Calculations with LDA, carried out in VASP, gave the band gap and effective electron mass of 13 crystals of four elements shown in the table. Structural relaxation had been carried out beforehand with PBE, and those structures were used without change. Unlike the other columns, the mean atomic mass was derived from the chemical formula rather than from the calculations.

| crystal | mean atomic mass (u) | band gap (eV) | electron mass (mₑ) |
|---|---|---|---|
| Cs4Ag2BiSb (Amm2) | 134.8 | 0.8 | 0.197 |
| Ba2Sn3PbO9 (P4/mmm) | 65.5 | 0.6 | 0.184 |
| SrSn2PbO6 (P4/mmm) | 62.8 | 1.0 | 0.213 |
| Sr2TaInO6 (P4/mmm) | 56.7 | 0.7 | 0.437 |
| BaZr2SnO6 (Pmm2) | 53.4 | 2.8 | 0.756 |
| Sr2TiPbO6 (P4/mmm) | 52.6 | 0.4 | 0.189 |
| Y2ScInN4 (I-4m2) | 49.2 | 0.7 | 0.299 |
| MgSc2PbO6 (P-6m2) | 41.7 | 0.9 | 0.574 |
| Sr3Ti2SnO9 (P4/mmm) | 41.4 | 1.7 | 0.608 |
| La3YAl4O12 (Im-3m) | 40.3 | 3.2 | 0.526 |
| Sc4AlInN6 (C2/m) | 33.8 | 0.8 | 0.457 |
| SiGe3N4O2 (P1) | 33.4 | 3.0 | 0.373 |
| Na3TaH6O7 (R3) | 21.6 | 4.1 | 0.538 |

In most cases, a larger effective electron mass was accompanied by a larger band gap. The trend was broken by MgSc2PbO6 and SiGe3N4O2: although the effective electron mass was larger for MgSc2PbO6 (0.574 mₑ) than for SiGe3N4O2 (0.373 mₑ), the band gap of MgSc2PbO6 was smaller, at 0.9 eV against 3.0 eV. Averaged over the 4 crystals that contain lead, the effective electron mass was 0.290 mₑ, whereas the average over the rest was 0.466 mₑ.